For 10 crystals of three elements, the density, density of states near the Fermi level and mean nearest-neighbour distance were calculated with PBEsol using VASP, and the results are collected below.

| crystal | density (g/cm³) | DOS within 0.2 eV of the Fermi level (states/eV per atom) | mean nearest-neighbour distance (Å) |
|---|---|---|---|
| Ga3Sb2P5 (R3m) | 4.4 | 0.3 | 2.431 |
| Al3NiCu (P-3m1) | 4.8 | 0.2 | 2.407 |
| Zn4Al5Au (Cm) | 5.8 | 0.3 | 2.579 |
| Ni2AsBr (P-6m2) | 7.2 | 0.7 | 2.446 |
| HfMoSi4 (F222) | 7.4 | 0.3 | 2.545 |
| ZrPd2Si2 (I4/mmm) | 7.7 | 0.5 | 2.470 |
| In3Ni2Pd (Cmmm) | 8.8 | 0.5 | 2.643 |
| EuRh2As2 (I4/mmm) | 9.4 | 0.9 | 2.591 |
| InNi2Ag3 (P-6m2) | 10.0 | 0.6 | 2.674 |
| Mn2AlW (Heusler) | 10.7 | 0.8 | 2.527 |

- Crystals with a higher density tend to have a larger mean nearest-neighbour distance as well.
- ZrPd2Si2 runs against this trend: its density is higher than that of Zn4Al5Au (7.7 g/cm³ against 5.8 g/cm³), yet its mean nearest-neighbour distance is smaller (2.470 Å against 2.579 Å).
- The mean nearest-neighbour distance is largest for InNi2Ag3, at 2.674 Å, and smallest for Al3NiCu, at 2.407 Å.